Point defects in crystals that contain fluorine compared by change in volume per atom, gap between filled and empty levels, substitution energy and maximum atomic spin moment

Here we turn to 8 point defects in crystals that contain fluorine. Their change in volume per atom, gap between filled and empty levels, substitution energy and maximum atomic spin moment, as calculated with PBEsol in the unnamed code, are listed in the table that follows.

\begin{tabular}{lrrrrrr}
\hline
crystal & crystal structure & defect & change in volume (\%) & gap between filled and empty levels (eV) & substitution energy (eV) & max. spin moment of an atom (μB) \\
\hline
MnNiF6 & R-3 & Mg-doped, cell of 32 atoms & -1.168 & 0.00 & -0.392 & 2.610 \\
Fe2TeSO8F2 & C2 & Ni-doped, cell of 28 atoms & -1.399 & 0.58 & 1.917 & 3.673 \\
PbClF & Pmmn & O-doped, −2\% biaxial strain in the (100) plane, cell of 24 atoms & -0.426 & 0.00 & 3.349 & 0.340 \\
ZrVF6 & Fm-3m & Mo-doped, cell of 32 atoms & 1.578 & 0.00 & 4.010 & 2.087 \\
Cs2SiF6 & Fm-3m & Sb-doped, cell of 36 atoms & 3.168 & 0.37 & 6.024 & 0.156 \\
BaMgF4 & Cmc2\_1 & Cu-doped, cell of 24 atoms & -0.441 & 0.62 & 6.226 & 0.727 \\
MgF2 & rutile & S-doped, cell of 24 atoms & 6.730 & 0.78 & 6.765 & 0.516 \\
CaF2 & fluorite & S-doped, cell of 48 atoms & 3.336 & 0.00 & 7.216 & 0.576 \\
\hline
\end{tabular}

We can see a general tendency here: where the substitution energy is higher, the change in volume per atom is mostly larger as well. Looking closely, Cu-doped BaMgF4 and Mo-doped ZrVF6 do not fit the pattern. The substitution energy is 6.226 eV for Cu-doped BaMgF4 and 4.010 eV for Mo-doped ZrVF6, while the change in volume per atom is -0.441 % for Cu-doped BaMgF4 and 1.578 % for Mo-doped ZrVF6, so the change in volume per atom of Cu-doped BaMgF4 is smaller. Of the crystals in the table, S-doped CaF2 has the highest substitution energy, 7.216 eV, and Mg-doped MnNiF6 the lowest, -0.392 eV. The defect energies are for neutral defects, with atoms exchanged with the pure elements.